Minimum direct gaps of crystals that contain lanthanum: calculated values

This table gives calculated values of the minimum direct gaps for 10 crystals that contain lanthanum. The calculations used HSE06 and were carried out in the unnamed plane-wave code. The calculations rest on crystal structures obtained beforehand by relaxation with PBEsol. The column for mean atomic mass is derived from the composition of each crystal rather than from the calculations.

| crystal | structure | minimum direct gap (eV) | mean atomic mass (u) |
|---|---|---|---|
| La2ScAlO6 | P4/mmm | 4.4 | 44.58 |
| Ca2LaTaO6 | Pmm2 | 4.0 | 49.60 |
| Sr2LaTaO6 | Pmm2 | 4.1 | 59.11 |
| LaScAl2O6 | I-42m | 4.7 | 33.38 |
| LaTaPb2O6 | Pmm2 | 3.0 | 83.03 |
| KLaTiO4 | P4/nmm | 4.3 | 41.41 |
| LaY3O6 | P3m1 | 5.9 | 50.16 |
| NaLaTi2O6 | P4/mmm | 3.7 | 35.36 |
| LaSc2S4Cl | P4/mmm | 1.5 | 49.06 |
| Ba2LaTaO6 | Pmm2 | 4.8 | 69.05 |

The minimum direct gap does not follow the mean atomic mass in any recognizable way across the crystals listed.

Computations of this nature leave open whether every one of these crystals can be produced, and a number of them remain theoretical.